Table of minimum direct gap, density and volume per atom for crystals of four elements

The table below lists the minimum direct gap, density and volume per atom of 8 crystals of four elements, all calculated with MS0 in VASP.

| crystal | minimum direct gap (eV) | density (g/cm³) | volume per atom (Å³) |
|---|---|---|---|
| InCd2CuSe4 (I-42m) | 0.2 | 5.594 | 26.7 |
| GeSnSeS (R3m) | 0.4 | 5.255 | 23.9 |
| NaInCd2Se4 (I-42m) | 1.4 | 4.723 | 29.8 |
| Sr2SiGeO6 (Fm-3m) | 1.7 | 5.891 | 10.5 |
| HfTiN2O (I4mm) | 1.9 | 5.748 | 15.6 |
| ZrHfN2O (I4mm) | 2.5 | 5.998 | 17.4 |
| Ba2ZrPbO6 (Fm-3m) | 2.6 | 7.224 | 15.4 |
| CaTaNO2 (P4mm) | 2.8 | 6.527 | 13.6 |

There is a clear tendency here for a higher density to come with a larger minimum direct gap. Compare InCd2CuSe4 with NaInCd2Se4. InCd2CuSe4 has a higher density, 5.594 g/cm³ against 4.723 g/cm³, and still its minimum direct gap, at 0.2 eV, is smaller than that of NaInCd2Se4, at 1.4 eV. Among the 3 crystals that contain selenium, the mean minimum direct gap is 0.7 eV. The remaining crystals average 2.3 eV. These calculations say nothing about whether each crystal can be made in practice. Some of them exist only on paper.